**Table of ionisation energy, electron affinity and minimum direct gap for films with (10-11) faces**

This table gives ionisation energy, electron affinity and minimum direct gap for 11 films with (10-11) faces. None of these values are measured. They come from HSE06@PBE calculations carried out in GPAW. Before these calculations, the structures were relaxed with a different method, PBEsol.

| crystal | crystal structure | film | ionisation energy (eV) | electron affinity (eV) | minimum direct gap (eV) |
|---|---|---|---|---|---|
| Li2ZrN2(10-11) | P-3m1 | 5.0 Å | 3.395 | 1.116 | 2.402 |
| C(10-11) | R-3 | 7.1 Å, H-capped | 4.797 | 0.830 | 5.132 |
| La2O3(10-11) | P-3m1 | 8.9 Å | 3.442 | 0.949 | 2.510 |
| Si(10-11) | P6_3/mmc | 10.3 Å, H-capped | 4.981 | 3.462 | 1.847 |
| Li2SnN2(10-11) | P-3m1 | 7.5 Å | 3.876 | 1.927 | 1.965 |
| Ga2O3(10-11) | R-3c | 6.2 Å | 9.148 | 4.702 | 4.446 |
| AlGaO3(10-11) | R-3 | 16.1 Å | 8.414 | 3.838 | 4.604 |
| SrCd2As2(10-11) | P-3m1 | 6.8 Å | 4.231 | 2.846 | 1.384 |
| Y2TeO6(10-11) | R-3 | 9.8 Å | 7.334 | 2.601 | 4.797 |
| Al2O3(10-11) | R-3c | 5.9 Å | 9.556 | 2.686 | 6.883 |
| SrSb2O6(10-11) | P-31m | 14.0 Å | 8.194 | 4.245 | 3.988 |

Looking at the ionisation energy column, the largest value is 9.556 eV for Al2O3(10-11) and the smallest is 3.395 eV for Li2ZrN2(10-11). The electron affinity and the ionisation energy tend to go together in this table: a larger electron affinity usually comes with a higher ionisation energy. SrSb2O6(10-11) and Al2O3(10-11) go against this trend. SrSb2O6(10-11) has the larger electron affinity of the two (4.245 eV against 2.686 eV), yet its ionisation energy (8.194 eV) is lower than that of Al2O3(10-11) (9.556 eV). Of the crystals in the table, 6 contain oxygen. Their mean ionisation energy is 7.681 eV, while the others average 4.256 eV.